Calculations with rSCAN in Quantum ESPRESSO gave the minimum direct gaps of 20 crystals of two elements, which are collected in the table below. Relaxation of the crystal structures had been carried out beforehand with r2SCAN. The mean atomic mass given in the table was not a result of the calculations but followed from the chemical formula.

| crystal | structure | minimum direct gap (eV) | mean atomic mass (u) |
|---|---|---|---|
| NbO2 | I4_1/a | 0.77 | 41.6 |
| PtS | P4_2/mmc | 0.73 | 113.6 |
| CaS | rock salt | 3.68 | 36.1 |
| NaF | rock salt | 7.32 | 21.0 |
| ZrS2 | Pca2_1 | 1.48 | 51.8 |
| ZrS2 | P2_1/c | 1.32 | 51.8 |
| BP | zinc blende | 3.59 | 20.9 |
| SiO2 | P3_221 | 6.75 | 20.0 |
| ZrS2 | P4_2/nmc | 1.25 | 51.8 |
| CsF | rock salt | 6.22 | 76.0 |
| CO2 | C222_1 | 7.80 | 14.7 |
| ZrS2 | I4_1/amd | 1.19 | 51.8 |
| Sr2Si | antifluorite | 0.48 | 67.8 |
| RuSi | P2_13 | 0.41 | 64.6 |
| WO3 | P4/nmm | 0.58 | 58.0 |
| RbO | P6_3/mmc | 2.71 | 50.7 |
| SiO2 | C222_1 | 6.25 | 20.0 |
| ZnS | zinc blende | 2.64 | 48.7 |
| SiO2 | Fd-3m | 5.99 | 20.0 |
| SiC | zinc blende | 5.08 | 20.0 |

The minimum direct gap and the mean atomic mass generally moved in opposite directions: a larger minimum direct gap mostly went with a lower mean atomic mass. This tendency did not hold for CsF and NbO2. Although CsF had the larger minimum direct gap (6.22 eV against 0.77 eV), its mean atomic mass of 76.0 u was higher than the 41.6 u of NbO2. The largest minimum direct gap in the table was that of CO2 (7.80 eV), and the smallest was that of RuSi (0.41 eV).